## Calculated mean nearest-neighbour distance and density of crystals that contain nitrogen

The values in this table are calculated mean nearest-neighbour distance and density for 9 crystals that contain nitrogen, obtained with PBEsol as implemented in SIESTA. The mean atomic mass is not a calculated result but follows from the formula.

```
crystal	mean nearest-neighbour distance (Å)	density (g/cm³)	mean atomic mass (u)
VWN2 (C2/c)	2.106	11.74	65.7
ScAlN2 (R-3m)	2.116	4.23	25.0
ZrIn2S2N2 (P-6m2)	2.409	5.52	59.0
MgScNO (P4/mmm)	2.185	3.91	24.8
Ta3N5 (Imm2)	2.016	11.19	76.6
Nb8Al2C3N3 (P-3m1)	2.255	7.21	54.7
ZrSi4GeN8 (Pm)	1.770	3.87	27.7
Y2ScInN4 (P2/m)	2.334	6.19	49.2
Sc2In2As3N (I4/mmm)	2.478	5.90	69.8
```

At 2.478 Å, the mean nearest-neighbour distance of Sc2In2As3N is the largest in the table. The smallest is that of ZrSi4GeN8, at 1.770 Å. Within this table, the mean atomic mass does not follow the mean nearest-neighbour distance in any clear way. The mean nearest-neighbour distance hardly differs between VWN2 (2.106 Å) and ScAlN2 (2.116 Å), while the mean atomic mass does: 65.7 u against 25.0 u.